**Calculated substitution energy, maximum gap near the Fermi level and change in volume per atom of hafnium-doped crystals**

I used the unnamed code with PBEsol to calculate the substitution energy, maximum gap near the Fermi level and change in volume per atom of 9 hafnium-doped crystals. The table collects the results.

| crystal | crystal structure | defect | substitution energy (eV) | max. gap near the Fermi level (eV) | change in volume (%) |
|---|---|---|---|---|---|
| LaLuF6 | P2/m | Hf-doped, cell of 32 atoms | 3.70 | 6.5 | −3.274 |
| La2SeO2 | P-3m1 | Hf-doped, cell of 30 atoms | 2.05 | 2.2 | −2.247 |
| LaAlO3 | R-3c | Hf-doped, cell of 40 atoms | 4.10 | 4.0 | −0.625 |
| BaSrZr2O6 | I-42m | Hf-doped, cell of 40 atoms | −0.23 | 3.6 | −0.172 |
| YSc2InN4 | I4/mmm | Hf-doped, cell of 32 atoms | 0.07 | 0.6 | −0.033 |
| ScPtSb | half-Heusler | Hf-doped, cell of 48 atoms | 1.42 | 0.7 | 0.142 |
| TaNO | P2_1/c | Hf-doped, cell of 24 atoms | 0.32 | 1.9 | 1.165 |
| TaNbO5 | P2/m | Hf-doped, cell of 28 atoms | 0.58 | 2.1 | 1.246 |
| In2Si2O7 | C2/m | Hf-doped, cell of 33 atoms | −3.77 | 2.8 | 1.307 |

- As a rule, the substitution energy falls as the change in volume per atom rises in this table, though not in every case.
- The tendency does not hold for Hf-doped TaNbO5 and Hf-doped BaSrZr2O6. The change in volume per atom of Hf-doped TaNbO5 is larger (1.246 % against −0.172 %), but its substitution energy (0.58 eV) is higher than that of Hf-doped BaSrZr2O6 (−0.23 eV).
- In this table the highest substitution energy belongs to Hf-doped LaAlO3, with 4.10 eV, and the lowest substitution energy to Hf-doped In2Si2O7, with −3.77 eV.

The defects are neutral, and their energies are for atoms exchanged with the pure elements.